A table of crystals of two elements: minimum optical phonon frequency, maximum zone-centre phonon frequency without LO shift and mean nearest-neighbour distance

For each of 11 crystals of two elements, the table gives the minimum optical phonon frequency, maximum zone-centre phonon frequency without LO shift and mean nearest-neighbour distance, computed with MACE-MPA-0 using the MACE code.

```
crystal          min. optical phonon at Γ (cm⁻¹)  max. phonon at Γ, no LO shift (cm⁻¹)  mean nearest-neighbour distance (Å)
Si3N4 (P6_3/m)                             177.1                                 976.3                                1.742
Li3N (P6_3/mmc)                            237.2                                 595.7                                2.053
ZrC (P6_3mc)                                94.2                                 500.5                                2.174
Si7Ge5 (Cm)                                 78.4                                 399.4                                2.386
Si3Ge (R3m)                                104.2                                 398.9                                2.380
NbP (P6_3/mmc)                              99.1                                 357.5                                2.462
AsP4 (I4/mmm)                              −87.6                                 347.1                                2.335
CoGe (P2_13)                               127.5                                 277.4                                2.390
RuAs2 (Pnnm)                               117.2                                 261.6                                2.454
Ga2Cu (P4/mmm)                              72.0                                 198.2                                2.564
AgPt (R-3m)                                 66.9                                 165.3                                2.802
```

- Where the maximum zone-centre phonon frequency without LO shift is higher, the mean nearest-neighbour distance is usually smaller.
- The trend is not without exceptions. The maximum zone-centre phonon frequency without LO shift of Si7Ge5 is higher than that of AsP4, 399.4 cm⁻¹ compared with 347.1 cm⁻¹, but the mean nearest-neighbour distance of Si7Ge5 is larger: 2.386 Å against 2.335 Å.
- The mean nearest-neighbour distance spans the range from 1.742 Å for Si3N4 to 2.802 Å for AgPt.

Where the table gives a negative phonon frequency, it is really reporting an imaginary one. The structure in this form is therefore not stable.